# Crystals of three elements: density and mean nearest-neighbour distance

Calculated density and mean nearest-neighbour distance for 9 crystals of three elements are given in the table. The calculations used PET-OMAD-S as implemented in UPET. Note that the mean atomic mass column comes from the chemical formula, not from the calculations.

| crystal | density (g/cm³) | mean nearest-neighbour distance (Å) | mean atomic mass (u) |
|---|---|---|---|
| Mg3ZnO4 (Cmmm) | 4.44 | 2.1049 | 25.29 |
| NaAsF6 (Fm-3m) | 2.57 | 1.8451 | 26.49 |
| WMo5N6 (P-3m1) | 10.54 | 2.1552 | 62.30 |
| MgZn5As4 (P-42m) | 5.28 | 2.5263 | 65.09 |
| TiCu6W (Pmm2) | 10.24 | 2.5213 | 76.62 |
| TiZnRh2 (P4/mmm) | 9.73 | 2.6107 | 79.77 |
| Hf2SiC (P4/mmm) | 10.67 | 2.4852 | 99.27 |
| Zr2NiPt (Amm2) | 10.32 | 2.6980 | 109.06 |
| LiRhPb4 (I422) | 11.56 | 2.9116 | 156.44 |

There is a general tendency for the mean atomic mass to be higher in crystals whose mean nearest-neighbour distance is larger, with some departures. An exception is MgZn5As4: its mean nearest-neighbour distance (2.5263 Å) is larger than that of Hf2SiC (2.4852 Å), yet its mean atomic mass (65.09 u) is lower than that of Hf2SiC (99.27 u). At the upper end of the mean nearest-neighbour distance values is LiRhPb4 with 2.9116 Å. At the lower end is NaAsF6 with 1.8451 Å.